For 15 point defects in crystals that contain hydrogen, I calculated the gap between filled and empty levels and maximum atomic spin moment with HSE06 as implemented in VASP 6.6.1. The results are collected in the following table. I took the geometries from a prior relaxation with PBE.

| crystal | crystal structure | defect | gap between filled and empty levels (eV) | max. spin moment of an atom (μB) |
|---|---|---|---|---|
| SrMg2FeH8 | P-3m1 | H vacancy (next to 1 Fe), cell of 35 atoms | 2.259 | 0.650 |
| InHF2 | P4/mmm | 25% O | 1.954 | 0.762 |
| RbKH2 | R-3m | H interstitial, cell of 29 atoms | 1.151 | 0.035 |
| NaTeH6O6F | R3 | H interstitial, cell of 31 atoms | 1.476 | 0.198 |
| LiHF2 | R-3m | O-doped, cell of 32 atoms | 2.076 | 0.763 |
| Sr2H3I | P-3m1 | H vacancy (12-fold site), cell of 23 atoms | 0.410 | 0.026 |
| ScHO2 | Pnma | Sc vacancy, cell of 31 atoms | 1.415 | 0.602 |
| RbNaHI | P4mm | 25% Te | 0.000 | 0.451 |
| LiHS | Pcca | H vacancy (site 2 of 2), cell of 47 atoms | 1.565 | 0.510 |
| ZrV2H2O6 | – | V vacancy, sheet, cell of 32 atoms | 2.414 | 0.528 |
| FeH4Cl2O2 | C2/m | 25% N | 2.260 | 3.951 |
| GdH3O3 | P6_3/m | O vacancy, cell of 27 atoms | 4.911 | 6.854 |
| SrGaSnH | P3m1 | Bi-doped, cell of 36 atoms | 0.000 | 0.070 |
| LiH2N | I-4 | H vacancy (site 1 of 2), cell of 31 atoms | 2.692 | 0.592 |
| LiMgH3 | R3c | Mg-on-Li antisite, cell of 70 atoms | 0.000 | 0.018 |

I obtain the largest maximum atomic spin moment for the O vacancy in GdH3O3, with 6.854 μB, and the smallest for the Mg-on-Li antisite in LiMgH3, with 0.018 μB. In general, the maximum atomic spin moment is larger where the gap between filled and empty levels is larger, though not in every case. This does not hold for the V vacancy in ZrV2H2O6 and InHF2 with 25% O. Although the gap between filled and empty levels of the V vacancy in ZrV2H2O6 is larger (2.414 eV compared with 1.954 eV), its maximum atomic spin moment of 0.528 μB is smaller than the 0.762 μB of InHF2 with 25% O. For the H vacancy in SrMg2FeH8 and FeH4Cl2O2 with 25% N I obtain nearly equal gaps between filled and empty levels (2.259 eV and 2.260 eV) but distinctly different maximum atomic spin moments, namely 0.650 μB and 3.951 μB. Averaged over the 5 crystals that contain oxygen, the maximum atomic spin moment is 2.427 μB. For the remaining crystals, the mean is 0.388 μB.